Films with (010) faces that contain germanium: calculated density of states near the Fermi level, work function and surface energy

Calculated values of the density of states near the Fermi level, work function and surface energy for 15 films with (010) faces that contain germanium are summarized below. The calculations used LDA as implemented in VASP.

```
crystal         crystal structure    film  DOS within 0.2 eV of the Fermi level (states/eV per atom)  work function (eV)  surface energy (J/m²)
TiSiGe(010)                  Fdd2   6.4 Å                                                       0.99               4.203                  2.064
TiTaGe2(010)                 Amm2   8.9 Å                                                       0.79               4.021                  1.926
W2MoSi5Ge(010)               Fmm2   6.8 Å                                                       0.72               4.570                  2.664
TaSiGe(010)                  Fdd2  10.9 Å                                                       0.62               4.600                  2.134
W3Si4Ge2(010)                C2/m   4.6 Å                                                       0.61               4.925                  2.259
NiPdSiGe(010)              Pmc2_1   5.9 Å                                                       0.54               4.561                  1.901
TiGe2(010)                   Fddd  10.7 Å                                                       0.53               4.832                  1.648
NiPtGe2(010)               Pmc2_1  11.9 Å                                                       0.50               5.009                  2.048
NiGe(010)                    Pnma   5.1 Å                                                       0.46               4.801                  1.814
NiPdGe2(010)               Pmc2_1  11.9 Å                                                       0.45               4.612                  1.843
Pt2SiGe(010)               Pmc2_1  11.9 Å                                                       0.43               4.934                  2.060
Ni2SiGe(010)               P2_1/m   6.7 Å                                                       0.39               4.975                  2.031
Si4GeC(010)                  Imm2   3.6 Å                                                       0.37               4.853                  1.136
CoNiSiGe(010)              Pmc2_1  17.2 Å                                                       0.35               4.674                  2.542
Pd2Pt4Ge3(010)               Amm2  11.6 Å                                                       0.31               5.366                  1.701
```

Of all entries, Pd2Pt4Ge3(010) shows the largest work function and TiTaGe2(010) the smallest, at 5.366 eV and 4.021 eV respectively. In general, the density of states near the Fermi level is lower where the work function is larger, with some exceptions. Compared with CoNiSiGe(010), NiPtGe2(010) has a larger work function (5.009 eV versus 4.674 eV) but a density of states near the Fermi level that is higher (0.50 states/eV per atom versus 0.35 states/eV per atom), contrary to the general tendency. Taking only the 3 crystals that contain titanium, the mean work function comes to 4.352 eV. Over all other entries it is 4.823 eV.